Calculated formation energy and volume per atom of crystals of three elements

For 12 crystals of three elements we give the formation energy and volume per atom. All values were computed with SevenNet-l3i5 using SevenNet.

| crystal | structure | formation energy (eV/atom) | volume per atom (Å³) |
|---|---|---|---|
| Ta2AlRu3 | P4/mmm | -0.55 | 15.2 |
| Pd6SiGe2 | P-62m | -0.58 | 15.1 |
| BaCO3 | Pnma | -2.25 | 17.5 |
| Au4Si3Ge3 | P-6m2 | 0.17 | 19.7 |
| ScBiO3 | P3m1 | -2.20 | 13.7 |
| CoCu4Ag | Pm | 0.14 | 12.8 |
| TiNbCo4 | F-43m | -0.28 | 12.5 |
| KNbO3 | R3m | -2.45 | 13.7 |
| KTa3O8 | Pmmn | -2.77 | 16.1 |
| ZrSnS4 | P-4m2 | -0.73 | 21.9 |
| Au8Sb3As | P4mm | 0.03 | 20.9 |
| SrRuS3 | cubic perovskite | -0.55 | 21.7 |

The formation energy and the volume per atom appear unrelated for these crystals.